This table covers 9 crystals with the zinc-blende structure. For each, the lattice parameter a and elastic constant C11 were computed with rSCAN. GPAW was used.

```
crystal   a (Å)  C11 (GPa)
AgCl     5.9877       35.7
CuI      6.0510       54.7
CuBr     5.6707       57.4
CuCl     5.3573       64.9
InAs     6.1028       82.2
AlSb     6.1690       86.5
InP      5.8927       98.9
AlAs     5.6785      117.2
GaP      5.4774      144.6
```

At the top of the range in elastic constant C11 stands GaP, with 144.6 GPa. At the bottom stands AgCl, with 35.7 GPa. The lattice parameter a and the elastic constant C11 are not related in any clear way here.